We calculated the band gap and median optical transition energy of 7 crystals of four elements with r2SCAN, using VASP 6.6.1. The values are collected below. The crystal structures were relaxed beforehand with PBEsol.

```
crystal             band gap (eV)  median optical transition energy (eV)
LaLu2YO6 (Pmn2_1)             5.0                                  9.151
LaLu4Y3O12 (Pm)               5.0                                  9.207
KNa3H4S4 (P1)                 3.5                                  8.288
K3NaH4S4 (P1)                 3.5                                  8.616
Lu2NbVO8 (C2)                 3.0                                  7.674
ZrZnAg2Se4 (I-42m)            1.2                                  4.281
ZrZnCu2Se4 (I-42m)            1.0                                  3.709
```

The band gap mostly follows the median optical transition energy. A crystal whose median optical transition energy is higher usually also has a larger band gap. Among the 3 crystals that contain oxygen, the median optical transition energy averages 8.677 eV. The other crystals average 6.223 eV. LaLu4Y3O12 has the highest median optical transition energy, at 9.207 eV. ZrZnCu2Se4 has the lowest, at 3.709 eV.